### Crystals of space group P-6m2 that contain tungsten: calculated minimum optical phonon frequency and elastic constant C44

The table lists minimum optical phonon frequency and elastic constant C44 for 12 crystals of space group P-6m2 that contain tungsten, all calculated at the PET-OMat-S level with UPET.

```
crystal   min. optical phonon at Γ (cm⁻¹)  C44 (GPa)
Ta2WCN2                             106.7        168
Ir3Ru3W2                            103.5        163
ZrWB4                                91.8        188
TaWB4                                87.7        223
Zr3W2N5                              70.1        145
TiWCS                                61.9         70
TiWSN                                61.0         67
TiWPS                                59.8         65
Ta2W3N5                              51.4        105
W3Mo2N5                              50.3         85
Co4WMo                              -36.4         93
TaAl6W                             -106.9         36
```

Between TaAl6W (36 GPa) and TaWB4 (223 GPa) lies the whole spread of elastic constant C44 in this table. Crystals with a higher minimum optical phonon frequency mostly have a higher elastic constant C44 as well, though not in every case.

TiWCS and Ta2W3N5 go against this: TiWCS has the higher minimum optical phonon frequency (61.9 cm⁻¹ against 51.4 cm⁻¹), yet its elastic constant C44 is lower, 70 GPa against 105 GPa. Mean elastic constant C44: 67 GPa for the 3 crystals that contain sulfur, 134 GPa for all others.

Negative values in the phonon frequencies below are imaginary frequencies written with a minus sign. Where one appears, the structure is not stable as given.